The following table holds the ionisation energy, electron affinity and minimum direct gap of 10 films that contain aluminium. All values come from calculations with LAK in VASP 6.6.1. A relaxation with PBE precedes these calculations and fixes the structures.

<table>
<tr><th>crystal</th><th>crystal structure</th><th>film</th><th>ionisation energy (eV)</th><th>electron affinity (eV)</th><th>minimum direct gap (eV)</th></tr>
<tr><td>AlGaIn2As4(010)</td><td>Cm</td><td>4.2 Å</td><td>5.5</td><td>3.4</td><td>2.15</td></tr>
<tr><td>Al2GaAs2P(010)</td><td>Imm2</td><td>18.0 Å</td><td>5.6</td><td>4.0</td><td>2.18</td></tr>
<tr><td>AlInP2(11-20)</td><td>R3m</td><td>6.1 Å</td><td>5.7</td><td>4.7</td><td>1.04</td></tr>
<tr><td>AlGaInP3(010)</td><td>Cm</td><td>8.0 Å</td><td>5.9</td><td>3.9</td><td>2.15</td></tr>
<tr><td>Al2AsP(11-20)</td><td>P3m1</td><td>9.9 Å</td><td>5.9</td><td>3.6</td><td>2.41</td></tr>
<tr><td>AlB2N3(100)</td><td>Imm2</td><td>8.2 Å</td><td>5.9</td><td>3.0</td><td>3.17</td></tr>
<tr><td>AlAs(110)</td><td>zinc blende</td><td>4.1 Å</td><td>5.9</td><td>3.5</td><td>2.72</td></tr>
<tr><td>AlN(11-20)</td><td>wurtzite</td><td>9.4 Å</td><td>6.1</td><td>2.6</td><td>3.53</td></tr>
<tr><td>LaAlO3(100)</td><td>I4/mcm</td><td>10.8 Å</td><td>6.5</td><td>2.2</td><td>4.30</td></tr>
<tr><td>Al2O3(10-11)</td><td>R-3c</td><td>6.0 Å</td><td>8.6</td><td>2.9</td><td>5.75</td></tr>
</table>

The electron affinity is largest for AlInP2(11-20), at 4.7 eV, and smallest for LaAlO3(100), at 2.2 eV. Sorting by electron affinity, we find that the minimum direct gap mostly falls as the electron affinity rises. A comparison of Al2AsP(11-20) and AlGaIn2As4(010) runs against this tendency. Al2AsP(11-20) has the larger electron affinity of the two (3.6 eV against 3.4 eV), while its minimum direct gap (2.41 eV) is larger than that of AlGaIn2As4(010) (2.15 eV). The mean electron affinity is 4.0 eV among the 4 crystals that contain phosphorus and 2.9 eV among the others.